### A table of change in volume per atom and substitution energy for niobium-doped crystals

This table summarizes change in volume per atom and substitution energy of 14 niobium-doped crystals, as computed at the r2SCAN+SOC level with the unnamed plane-wave code.

| crystal | crystal structure | defect | change in volume (%) | substitution energy (eV) |
|---|---|---|---|---|
| TaN | WC type | Nb-doped, −2.4% biaxial strain in the (0001) plane, cell of 36 atoms | 0.00 | 0.007 |
| GaMo2C | P6_3/mmc | Nb-doped, cell of 32 atoms | 0.52 | -0.996 |
| TaAl3 | I4/mmm | Nb-doped, cell of 36 atoms | 0.09 | -0.479 |
| WSi2 | I4/mmm | Nb-doped, cell of 48 atoms | 1.42 | 2.700 |
| VMoB4 | Pmmm | Nb-doped, cell of 24 atoms | 2.24 | 0.136 |
| Sc7P3 | P6_3mc | Nb-doped, cell of 40 atoms | -0.87 | 0.181 |
| Pd | fcc | Nb-doped, cell of 27 atoms | 0.38 | -2.995 |
| Ta15W | Pm-3m | Nb-doped, cell of 32 atoms | -0.02 | 0.007 |
| WSi4C5 | R3m | Nb-doped, cell of 40 atoms | 0.69 | -1.011 |
| W2MoSi6 | C222 | Nb-doped, cell of 36 atoms | 0.67 | -0.316 |
| Ir | fcc | Nb-doped, cell of 36 atoms | 0.54 | -2.177 |
| AlRu | CsCl type | Nb-doped, cell of 32 atoms | 1.26 | -0.231 |
| WMoO6 | P4cc | Nb-doped, cell of 32 atoms | 4.89 | -0.553 |
| VIr3 | Cu3Au type | Nb-doped, cell of 32 atoms | 0.95 | -0.388 |

No clear relation between change in volume per atom and substitution energy is apparent in this table. The highest substitution energy in the table belongs to Nb-doped WSi2 (2.700 eV), the lowest to Nb-doped Pd (-2.995 eV). The 3 crystals that contain silicon have a mean substitution energy of 0.458 eV, the others -0.681 eV.